Here is a table of 20 crystals of four elements with their effective hole mass and mean nearest-neighbour distance, all calculated with PBE in Quantum ESPRESSO.

```
crystal       structure  hole mass (mₑ)  mean nearest-neighbour distance (Å)
LiNbTeO6             R3            3.26                                1.936
Sr2WMoO8            I-4            2.70                                1.927
Li2CuMo2O8          P-1            2.45                                1.858
Li2TiWO6             R3            1.95                                1.889
TiSi2SnO8          Immm            1.74                                1.846
Y2HfTiO7             Cm            1.59                                1.956
YScAl2O6            R32            0.95                                1.948
MnHgPb2O4        P4/mmm            0.89                                2.258
Ti2Pt2SiGe        P-4m2            0.70                                2.562
Mg6AsP2Br3          R32            0.55                                2.663
HfTiPb2O6          Imm2            0.54                                2.050
Li2TaNbSe6           R3            0.46                                2.516
YSc2InN4         P4/mmm            0.36                                2.290
ScAlGaN3           I4mm            0.33                                2.045
CsPbIF2          P4/mmm            0.30                                2.888
Cs2Pb2Br3Cl3       Amm2            0.27                                3.083
Mg2CdHgTe4           Cm            0.23                                2.832
Cd6TeSeS4          C222            0.21                                2.613
GaBSbP              R3m            0.19                                2.155
Al2Ga2InAs5          Cm            0.10                                2.498
```

LiNbTeO6 has the largest effective hole mass, at 3.26 mₑ, while Al2Ga2InAs5 has the smallest, at 0.10 mₑ. If you compare effective hole masses and mean nearest-neighbour distances, the crystals with the larger effective hole masses mostly have the smaller mean nearest-neighbour distances. Mg6AsP2Br3 goes against this. Its effective hole mass is larger than that of GaBSbP (0.55 mₑ against 0.19 mₑ), yet its mean nearest-neighbour distance is larger (2.663 Å against 2.155 Å). Splitting the table helps here: the 9 crystals that contain oxygen average 1.79 mₑ in effective hole mass, the others 0.34 mₑ. With effective hole masses of 0.55 mₑ and 0.54 mₑ, Mg6AsP2Br3 and HfTiPb2O6 are very close in effective hole mass. Their mean nearest-neighbour distances, 2.663 Å and 2.050 Å, are not.